Elemental crystals: density and mean nearest-neighbour distance

The table below lists the density and mean nearest-neighbour distance of 17 elemental crystals, all calculated with PET-OMAD-S in UPET 0.3.1.

```
crystal	density (g/cm³)	mean nearest-neighbour distance (Å)
Ca (I4/mmm)	1.643	3.8528
Lu (fcc)	10.759	3.3675
In (C2/m)	7.431	3.2936
Mg (R-3m)	1.799	3.1612
Te (Pm-3m)	6.809	3.1454
Te (Cmmm)	6.807	3.1452
Sn (Imma)	7.362	3.0184
In (P6/mmm)	7.282	3.0181
Nb (Fd-3m)	8.455	2.8393
Nb (bcc)	8.795	2.8350
Se (Pm-3m)	6.071	2.7850
Mo (bcc)	10.392	2.7107
Rh (I4/mmm)	12.373	2.6404
Al (R-3m)	1.941	2.6056
Si (Pm-3m)	2.949	2.5101
Si (R-3)	2.646	2.3595
Si (I4/mmm)	2.205	2.3385
```

Comparing the mean nearest-neighbour distance with the density row by row, no consistent pattern shows up.